# Density, band gap and volume per atom across a set of crystals with the cubic perovskite structure

We take 9 crystals with the cubic perovskite structure and compare their density, band gap and volume per atom, calculated with rSCAN using VASP 6.6.1. Unlike the other columns, the mean atomic mass is fixed by the formula rather than calculated.

| crystal | density (g/cm³) | mean atomic mass (u) | band gap (eV) | volume per atom (Å³) |
|---|---|---|---|---|
| SrHfO3 | 7.572 | 63 | 4.34 | 13.78 |
| HfPbO3 | 10.337 | 87 | 2.93 | 13.93 |
| KTaO3 | 6.999 | 54 | 2.59 | 12.72 |
| RbCdBr3 | 4.347 | 88 | 1.42 | 33.43 |
| SrZrO3 | 5.291 | 45 | 3.86 | 14.24 |
| NbPbO3 | 8.673 | 70 | 0.00 | 13.33 |
| TlPbI3 | 5.361 | 158 | 1.58 | 49.08 |
| YAlO3 | 5.486 | 33 | 3.40 | 9.92 |
| SrTiO3 | 5.107 | 37 | 2.22 | 11.93 |

TlPbI3 has the largest volume per atom in the table, 49.08 Å³, while YAlO3 has the smallest, 9.92 Å³. On the whole, the crystals with a larger volume per atom are also the ones with a higher mean atomic mass. The trend fails for SrZrO3 and NbPbO3. SrZrO3 leads in volume per atom, 14.24 Å³ to 13.33 Å³, and yet its mean atomic mass of 45 u is lower than the 70 u of NbPbO3. Swap one element down the group and the volume per atom follows no steady direction: SrTiO3 11.93 Å³, SrZrO3 14.24 Å³, SrHfO3 13.78 Å³.